The following table gives the calculated electron affinity and ionisation energy of 8 films with (0001) faces. The calculations were carried out with PBE in VASP 6.6.1. The structures used here had previously been relaxed with PBEsol.

| crystal | crystal structure | film | electron affinity (eV) | ionisation energy (eV) |
|---|---|---|---|---|
| Mg3P2(0001) | P-3m1 | 13.0 Å | 2.13 | 3.86 |
| Si3N4(0001) | – | 7 Å, N at the surface | 3.85 | 5.77 |
| Sn(0001) | P6_3/mmc | 15.1 Å, H-capped | 4.40 | 4.42 |
| NaMo3Se3(0001) | P6_3/m | 8.9 Å | 4.43 | 4.46 |
| SiO2(0001) | P3_121 | 5.5 Å | 4.71 | 8.25 |
| Rh2O3(0001) | R-3c | 4.6 Å | 4.81 | 4.83 |
| In2O3(0001) | R-3c | 7.3 Å | 4.99 | 6.67 |
| Ge3N4(0001) | P6_3/m | 4.6 Å | 5.61 | 6.08 |

The values of the ionisation energy extend from 3.86 eV, obtained for Mg3P2(0001), up to 8.25 eV, obtained for SiO2(0001). A tendency is seen for the ionisation energy to increase with the electron affinity: crystals with a larger electron affinity mostly show a higher ionisation energy. Comparison of NaMo3Se3(0001) with Si3N4(0001) shows a departure from this pattern. The electron affinity of NaMo3Se3(0001) is larger (4.43 eV compared with 3.85 eV), whereas its ionisation energy is lower (4.46 eV compared with 5.77 eV). Ge3N4(0001) and SiO2(0001) constitute a further case in which the tendency is not obeyed. Despite the larger electron affinity of Ge3N4(0001) (5.61 eV, as against 4.71 eV), the ionisation energy calculated for Ge3N4(0001), 6.08 eV, is lower than the 8.25 eV of SiO2(0001). The 3 crystals that contain oxygen have a mean ionisation energy of 6.58 eV, while the mean for the remaining crystals is 4.92 eV.